### Crystals of space group P1: volume per atom, transverse speed of sound and Young's modulus

Below are the volume per atom, transverse speed of sound and Young's modulus for 10 crystals of space group P1, calculated with PET-OMAD-S as implemented in UPET 0.3.1.

| crystal | volume per atom (Å³) | transverse speed of sound (km/s) | Young's modulus (GPa) |
|---|---|---|---|
| HfSi2Ge2SnN8 | 11.664 | 3.6 | 205.49 |
| Cd4Si2GeSnN8 | 12.976 | 3.3 | 179.81 |
| Al6Ga4In2As3P9 | 21.718 | 3.2 | 97.51 |
| Si5GeSn2 | 23.523 | 3.0 | 90.13 |
| Cd2SiGeAsP3 | 22.163 | 2.7 | 87.78 |
| Al5GaIn6As2P10 | 23.142 | 2.9 | 87.24 |
| Si5Ge7P16 | 19.984 | 2.9 | 71.49 |
| Al3Ga2InSb6 | 29.723 | 2.2 | 63.70 |
| CdPb3Te2SeS | 28.513 | 1.6 | 52.77 |
| CuAg3Ge2S6 | 20.581 | 1.9 | 46.93 |

Looking at the Young's modulus, the extremes are HfSi2Ge2SnN8 at 205.49 GPa and CuAg3Ge2S6 at 46.93 GPa. There is a general tendency for the transverse speed of sound to be higher where the Young's modulus is higher, with some exceptions. This does not hold for Cd2SiGeAsP3 and Si5Ge7P16: the Young's modulus of Cd2SiGeAsP3 is higher (87.78 GPa compared with 71.49 GPa), but its transverse speed of sound is lower, 2.7 km/s against 2.9 km/s. Averaged over the 3 entries that contain tin, the Young's modulus is 158.48 GPa, while the remaining crystals average 72.49 GPa.